The following table gives calculated band gap, mean nearest-neighbour distance, density of states near the Fermi level and surface energy for 13 films with (001) faces that contain sulfur. The calculations used PBE and were carried out in VASP.

| crystal | crystal structure | film | band gap (eV) | mean nearest-neighbour distance (Å) | DOS within 0.2 eV of the Fermi level (states/eV per atom) | surface energy (J/m²) |
|---|---|---|---|---|---|---|
| CuS2(001) | Pa-3 | 11.6 Å | 0.0 | 2.17 | 0.481 | 0.16 |
| ZnCuS4(001) | P2_1/c | 8.9 Å | 0.0 | 2.19 | 0.421 | 0.19 |
| S(001) | Pm-3m | 5.1 Å | 0.0 | 2.58 | 0.757 | 0.20 |
| KNiS2(001) | C2/c | 10.2 Å | 0.0 | 2.38 | 0.801 | 0.40 |
| PdSbS(001) | P2_13 | 9.4 Å | 0.0 | 2.49 | 0.442 | 0.42 |
| NiSbS(001) | P2_13 | 8.9 Å | 0.0 | 2.37 | 0.474 | 0.43 |
| GaW4S8(001) | F-43m | 4.9 Å | 0.0 | 2.34 | 0.403 | 0.43 |
| Ni2AsPS2(001) | P2_1 | 5.6 Å | 0.0 | 2.23 | 0.786 | 0.47 |
| YS(001) | rock salt | 16.6 Å | 0.0 | 2.70 | 0.409 | 0.54 |
| CuS(001) | Cmcm | 21.9 Å | 0.0 | 2.21 | 0.255 | 0.55 |
| CuAsS(001) | Pnma | 8.2 Å | 0.0 | 2.22 | 0.541 | 0.90 |
| NbPS(001) | Immm | 6.0 Å | 0.0 | 2.45 | 0.472 | 1.31 |
| CoMo2S4(001) | C2/m | 5.4 Å | 0.0 | 2.23 | 0.950 | 1.59 |

Knowing the surface energy of a crystal in this set does not tell you much about its mean nearest-neighbour distance. Of the crystals listed, YS(001) has the largest mean nearest-neighbour distance (2.70 Å) and CuS2(001) has the smallest mean nearest-neighbour distance (2.17 Å).